### Calculated values of band gap, density and lattice parameter a across crystals of space group P-3m1 that contain antimony

Below we give the band gap, density and lattice parameter a for 7 crystals of space group P-3m1 that contain antimony, as calculated with optB86b-vdW in VASP 6.6.1. The mean atomic mass column reflects the composition only and is not a result of the calculations.

| crystal | band gap (eV) | density (g/cm³) | mean atomic mass (u) | a (Å) |
|---|---|---|---|---|
| Ag3Sb | 0.000 | 9.364 | 111 | 3.12 |
| Sb2S3 | 0.408 | 4.557 | 68 | 3.90 |
| Sb2Se3 | 0.000 | 5.748 | 96 | 4.04 |
| Ge2Sb2Te5 | 0.251 | 6.290 | 114 | 4.28 |
| Sb2Te3 | 0.175 | 6.229 | 125 | 4.28 |
| CaZn2Sb2 | 0.000 | 5.412 | 83 | 4.46 |
| Mg3Sb2 | 0.150 | 4.014 | 63 | 4.57 |

In the series Sb2S3 0.408 eV, Sb2Se3 0.000 eV, Sb2Te3 0.175 eV, one element moves down its group of the periodic table, and the band gap changes direction along the way. We find no clear trend linking the density to the band gap across these crystals.